**Point defects in crystals that contain iridium, calculated density of states near the Fermi level and distance to the site's neighbours**

We ran HSE06 calculations in the unnamed code for 7 point defects in crystals that contain iridium and report their density of states near the Fermi level and distance to the site's neighbours in the following table.

```
crystal   crystal structure                      defect  DOS within 0.4 eV of the Fermi level (states/eV per atom)  mean distance to neighbours (Å)
Al3Ir              P6_3/mmc                      25% Co                                                      0.168                           2.6079
IrO2               P4_2/mnm  Ca-doped, cell of 24 atoms                                                      0.328                           2.1553
Ir3W               P6_3/mmc   V-doped, cell of 24 atoms                                                      0.418                           2.7062
V3Ir                  Pm-3n                    12.5% Pt                                                      0.464                           2.6635
La8Pt5Ir                I-4                    12.5% Hf                                                      0.587                           2.7738
NbIr                 P4/mmm  Ta-doped, cell of 32 atoms                                                      0.649                           2.8192
Ir                      fcc  Nb-doped, cell of 36 atoms                                                      0.682                           2.7090
```

In most cases, the crystal with the higher density of states near the Fermi level also has the larger distance to the site's neighbours. Compare Ca-doped IrO2 and Al3Ir with 25% Co: Ca-doped IrO2 has a higher density of states near the Fermi level, 0.328 states/eV per atom against 0.168 states/eV per atom, and still its distance to the site's neighbours of 2.1553 Å is smaller than the 2.6079 Å of Al3Ir with 25% Co. Of all entries, Nb-doped Ir has the highest density of states near the Fermi level (0.682 states/eV per atom), while Al3Ir with 25% Co has the lowest (0.168 states/eV per atom).